**Calculated values: ionisation energy, electron affinity and band gap of films with (110) faces**

For 6 films with (110) faces, the ionisation energy, electron affinity and band gap were computed with PBEsol using Quantum ESPRESSO, and the results are given in the table.

```
crystal        crystal structure                     film  ionisation energy (eV)  electron affinity (eV)  band gap (eV)
In5As2P3(110)                  –  10 Å, As at the surface                     4.9                   4.077           0.86
TiO2(110)                      –   12 Å, O at the surface                     6.8                   4.538           2.27
Ga2AsP(110)                    –    8 Å, P at the surface                     5.2                   4.176           1.06
BaS(110)               rock salt                   11.4 Å                     3.8                   2.169           1.58
C(110)                   diamond         15.1 Å, H-capped                     3.0                   0.980           2.01
InP(110)             zinc blende                   14.5 Å                     5.2                   4.191           0.98
```

Values of the ionisation energy extend from 6.8 eV in the case of TiO2(110) to 3.0 eV in the case of C(110). There is a general tendency for the ionisation energy to be higher when the electron affinity is larger.